**Computed density and lattice parameter a: crystals of space group P-3m1 that contain nitrogen**

In the table, 11 crystals of space group P-3m1 that contain nitrogen are given with their density and lattice parameter a, which were obtained from rev-vdW-DF2 calculations in Quantum ESPRESSO 7.5.

\begin{tabular}{lrr}
\hline
crystal & density (g/cm³) & a (Å) \\
\hline
In2PN & 6.72 & 3.43 \\
Ga2PN & 5.73 & 3.12 \\
BSbN2 & 4.71 & 2.86 \\
InBN2 & 4.70 & 2.63 \\
FeBN2 & 4.01 & 2.63 \\
B2PN & 3.52 & 2.64 \\
ScBN2 & 3.51 & 2.93 \\
Al2PN & 3.45 & 3.00 \\
AlP2N3 & 2.91 & 3.13 \\
AlB2N3 & 2.30 & 2.71 \\
AlBN2 & 2.20 & 2.88 \\
\hline
\end{tabular}

When the lattice parameter a and the density are compared across the table, no consistent relation is found. Down the group, the lattice parameter a is found to increase at each step (B2PN 2.64 Å, Al2PN 3.00 Å, Ga2PN 3.12 Å, In2PN 3.43 Å). Among the listed crystals, 7 contain boron. Their mean lattice parameter a is 2.75 Å, against 3.17 Å for the others.